Below are the density of states near the Fermi level and defect formation energy of 13 point defects in crystals that contain niobium. None of these numbers are measured. They come from PBE calculations done in GPAW.

| crystal | crystal structure | defect | DOS within 0.4 eV of the Fermi level (states/eV per atom) | defect formation energy (eV) |
|---|---|---|---|---|
| NbWMoSi6 | Imm2 | N interstitial, cell of 28 atoms | 0.22 | 2.3 |
| HfTa2NbC3 | R3m | Nb-on-Ta antisite (6-fold site), cell of 28 atoms | 0.42 | 0.1 |
| NbC | rock salt | C vacancy, cell of 31 atoms | 0.38 | -1.1 |
| NbSi2 | P6_222 | Si vacancy, cell of 26 atoms | 0.36 | 1.7 |
| Nb3Rh | Pm-3n | Rh-on-Nb antisite, cell of 32 atoms | 0.95 | -0.5 |
| NbCrC2 | R-3m | C vacancy, cell of 27 atoms | 0.57 | -0.6 |
| Nb6SnPb | Pm-3 | Nb-on-Sn antisite, cell of 32 atoms | 0.99 | 0.2 |
| NbW2 | I4/mmm | W-on-Nb antisite, −1.6% biaxial strain in the (001) plane, cell of 27 atoms | 0.42 | 0.1 |
| Ta2NbN3 | Pmc2_1 | Nb vacancy, cell of 23 atoms | 0.25 | 4.3 |
| TaNbC2 | R-3m | Ta vacancy, cell of 27 atoms | 0.29 | 4.1 |
| Zr3NbC4 | R-3m | Zr vacancy (site 2 of 2), cell of 31 atoms | 0.32 | 8.9 |
| HfTaNbC3 | P3m1 | Ta vacancy, cell of 23 atoms | 0.28 | 5.8 |
| Ta3NbC4 | P4/mmm | C vacancy (next to 6 Ta), cell of 31 atoms | 0.35 | 0.7 |

Crystals with a higher defect formation energy tend to have a lower density of states near the Fermi level, though this is a tendency rather than a strict rule. The Nb-on-Sn antisite in Nb6SnPb and the C vacancy in NbC are a case where the trend breaks. Although the Nb-on-Sn antisite in Nb6SnPb has the higher defect formation energy, at 0.2 eV versus -1.1 eV, its density of states near the Fermi level is higher, at 0.99 states/eV per atom versus 0.38 states/eV per atom. The Zr vacancy in Zr3NbC4 and the N interstitial in NbWMoSi6 are another exception: the Zr vacancy in Zr3NbC4 has the higher defect formation energy of the two (8.9 eV against 2.3 eV), yet its density of states near the Fermi level is higher, at 0.32 states/eV per atom compared with 0.22 states/eV per atom for the N interstitial in NbWMoSi6. The Nb-on-Sn antisite in Nb6SnPb has the highest density of states near the Fermi level, at 0.99 states/eV per atom, while the N interstitial in NbWMoSi6 has the lowest, at 0.22 states/eV per atom.

For clarity, these are neutral defects, and the energies assume atoms are exchanged with the pure elements.